Crystals of space group C2/c: volume per atom, band gap and density

Below are volume per atom, band gap and density of 9 crystals of space group C2/c. None of the values is measured. They were computed in VASP with r2SCAN.

<table>
<tr><th>crystal</th><th>volume per atom (Å³)</th><th>band gap (eV)</th><th>density (g/cm³)</th></tr>
<tr><td>InCuW2O8</td><td>11.63</td><td>0.806</td><td>8.02</td></tr>
<tr><td>NaMgAlSe3</td><td>24.40</td><td>1.900</td><td>3.53</td></tr>
<tr><td>NbPO5</td><td>12.70</td><td>3.362</td><td>3.81</td></tr>
<tr><td>TiSiGe</td><td>14.93</td><td>0.000</td><td>5.51</td></tr>
<tr><td>Cd2As3I</td><td>27.22</td><td>1.089</td><td>5.86</td></tr>
<tr><td>PdSb2</td><td>26.01</td><td>0.299</td><td>7.45</td></tr>
<tr><td>Zn3Al2N4</td><td>13.82</td><td>1.557</td><td>4.09</td></tr>
<tr><td>YTaSe4</td><td>24.97</td><td>0.337</td><td>6.49</td></tr>
<tr><td>Zr2HfO</td><td>17.65</td><td>0.000</td><td>8.86</td></tr>
</table>

The largest volume per atom belongs to Cd2As3I, at 27.22 Å³. The smallest belongs to InCuW2O8, at 11.63 Å³. The volume per atom and the band gap show no clear relation in this table. The 3 crystals that contain oxygen have a mean volume per atom of 13.99 Å³. The others average 21.89 Å³.